The table gives calculated distance to the site's neighbours and change in volume per atom for 7 point defects in crystals that contain arsenic. The calculations were done in VASP at the PBEsol level.

| crystal | crystal structure | defect | mean distance to neighbours (Å) | change in volume (%) |
|---|---|---|---|---|
| Ga2SbAs | P-4m2 | Te-doped, cell of 32 atoms | 2.7478 | 2.61 |
| Ga2In3As4P | R3m | Pb-doped, cell of 30 atoms | 2.6951 | 1.49 |
| MgSnAs2 | R3m | In-doped, cell of 28 atoms | 2.6265 | 0.95 |
| Ga3SbAs2 | Imm2 | 10% S | 2.4794 | 0.46 |
| Al3AsP2 | P3m1 | Se-doped, cell of 24 atoms | 2.5232 | −0.54 |
| In2AsP | P3m1 | 12.5% Ge | 2.4876 | −1.39 |
| Mg4AsBr3Cl2 | P-62m | 25% Cu | 2.5311 | −1.58 |

The largest change in volume per atom we found belongs to Te-doped Ga2SbAs, at 2.61 %. The smallest belongs to Mg4AsBr3Cl2 with 25% Cu, at −1.58 %. When we compare the distance to the site's neighbours with the change in volume per atom, we see that a larger distance to the site's neighbours usually comes with a larger change in volume per atom.

This does not hold for Mg4AsBr3Cl2 with 25% Cu and Ga3SbAs2 with 10% S, though: the distance to the site's neighbours of Mg4AsBr3Cl2 with 25% Cu is larger (2.5311 Å compared with 2.4794 Å), yet its change in volume per atom is smaller than that of Ga3SbAs2 with 10% S (−1.58 % compared with 0.46 %). Ga3SbAs2 with 10% S (2.4794 Å) and In2AsP with 12.5% Ge (2.4876 Å) hardly differ in distance to the site's neighbours. Their changes in volume per atom, however, are 0.46 % and −1.39 %.